### Table of surface energy and ionisation energy for films that contain germanium

I calculated the surface energy and ionisation energy of 13 films that contain germanium with r2SCAN, using VASP 6.6.1, and collected the results in the following table.

<table>
<tr><th>crystal</th><th>crystal structure</th><th>film</th><th>surface energy (J/m²)</th><th>ionisation energy (eV)</th></tr>
<tr><td>Ti2Pt2SiGe(11-20)</td><td>R3m</td><td>10.4 Å</td><td>2.19</td><td>4.336</td></tr>
<tr><td>SiGeN2O(010)</td><td>Cc</td><td>11.3 Å</td><td>2.01</td><td>6.834</td></tr>
<tr><td>Ge2SnN4(010)</td><td>P2_1/m</td><td>6.4 Å</td><td>1.88</td><td>6.207</td></tr>
<tr><td>ZrGeO4(101)</td><td>I4_1/a</td><td>8.8 Å</td><td>1.72</td><td>6.359</td></tr>
<tr><td>Sc2HfGeO7(010)</td><td>Cm</td><td>8.8 Å</td><td>1.29</td><td>7.005</td></tr>
<tr><td>GeO2(110)</td><td>rutile</td><td>12.5 Å</td><td>1.18</td><td>8.280</td></tr>
<tr><td>Si3Ge2C(11-20)</td><td>P3m1</td><td>7.3 Å</td><td>0.79</td><td>4.844</td></tr>
<tr><td>ZrGeTe4(110)</td><td>Cmc2_1</td><td>11.6 Å</td><td>0.58</td><td>4.866</td></tr>
<tr><td>BaLi2GeS4(100)</td><td>I-42m</td><td>10.0 Å</td><td>0.51</td><td>6.360</td></tr>
<tr><td>VGe2B(11-20)</td><td>P3m1</td><td>7.2 Å</td><td>0.41</td><td>4.806</td></tr>
<tr><td>Ag2HgGeSe4(100)</td><td>I-42m</td><td>5.9 Å</td><td>0.38</td><td>5.890</td></tr>
<tr><td>GeSnTe2(010)</td><td>Cm</td><td>10.7 Å</td><td>0.30</td><td>4.856</td></tr>
<tr><td>CsGeCl3(11-20)</td><td>R3m</td><td>3.9 Å</td><td>0.12</td><td>5.924</td></tr>
</table>

I looked for a link between surface energy and ionisation energy but found none that was clear in these data. The 3 crystals that contain silicon had a mean surface energy of 1.66 J/m², while the mean for the remaining crystals was 0.84 J/m². At the top end, the surface energy of Ti2Pt2SiGe(11-20) was 2.19 J/m². At the bottom end was CsGeCl3(11-20), with a surface energy of 0.12 J/m².